The table below lists the net spin moment per atom and mean nearest-neighbour distance of 11 films with (0001) faces, all of which I calculated with PBEsol in VASP.

\begin{tabular}{lrrrr}
\hline
crystal & crystal structure & film & net moment per atom (μB) & mean nearest-neighbour distance (Å) \\
\hline
Nd2O3(0001) & P-3m1 & 6.0 Å & 1.200 & 2.330 \\
Fe2O3(0001) & R-3c & 6.6 Å & 0.933 & 1.837 \\
FeIrRu(0001) & – & 13 Å, Fe at the surface & 0.918 & 2.600 \\
Co2Rh3(0001) & – & 11 Å, Co at the surface & 0.900 & 2.531 \\
CoNiPt(0001) & – & 12 Å, Pt at the surface & 0.875 & 2.432 \\
Pr2O3(0001) & P-3m1 & 5.9 Å & 0.800 & 2.341 \\
TaCo3(0001) & R-3m & 4.1 Å & 0.679 & 2.417 \\
Co3Mo(0001) & P6\_3/mmc & 6.0 Å & 0.422 & 2.441 \\
Ce2SO2(0001) & – & 12 Å, S at the surface & 0.375 & 2.483 \\
TiOF(0001) & R-3m & 5.8 Å & 0.333 & 2.083 \\
VAl3O6(0001) & – & 9 Å, V at the surface & 0.200 & 1.836 \\
\hline
\end{tabular}

At the top of the range for net spin moment per atom is Nd2O3(0001) with 1.200 μB, and at the bottom is VAl3O6(0001) with 0.200 μB. As far as this table shows, the net spin moment per atom does not follow the mean nearest-neighbour distance in any obvious way. The mean nearest-neighbour distance is almost equal for CoNiPt(0001) (2.432 Å) and Co3Mo(0001) (2.441 Å). Their net spin moment per atom, however, differs clearly: 0.875 μB for CoNiPt(0001) and 0.422 μB for Co3Mo(0001).